## Formation energy, density and mean nearest-neighbour distance for crystals that contain silicon

For 9 crystals that contain silicon, the formation energy, density and mean nearest-neighbour distance were calculated in UPET with PET-OMat-S. The results are tabulated here. The mean atomic mass requires no calculation beyond the formula.

```
crystal,structure,formation energy (eV/atom),density (g/cm³),mean atomic mass (u),mean nearest-neighbour distance (Å)
Zr2Si3Ge3C2,R3m,0.16,4.74,50.9,2.192
Si3Sn5C2,Cm,0.43,5.39,70.2,2.245
SiSn3C4,P3m1,0.77,5.98,54.0,2.004
Ni5Pd3Si8,Cm,-0.46,6.56,52.3,2.333
YPd2Si2,I4/mmm,-0.95,6.92,71.6,2.547
Lu2Co3Si5,Ibam,-0.76,7.70,66.7,2.371
CoPdSiGe,Pmn2_1,-0.37,7.81,66.5,2.382
TiCo6SiGe5,P-6m2,-0.35,7.94,61.0,2.417
Ir4SiGe,R-3m,-0.23,15.38,144.9,2.449
```

YPd2Si2 has the largest mean nearest-neighbour distance in the table (2.547 Å), and SiSn3C4 has the smallest mean nearest-neighbour distance (2.004 Å). In most cases, the mean nearest-neighbour distance is larger where the density is higher. One case against the trend: for CoPdSiGe the density is 7.81 g/cm³ and the mean nearest-neighbour distance is 2.382 Å, for YPd2Si2 the density is 6.92 g/cm³ and the mean nearest-neighbour distance is 2.547 Å. The higher density here comes with the smaller mean nearest-neighbour distance.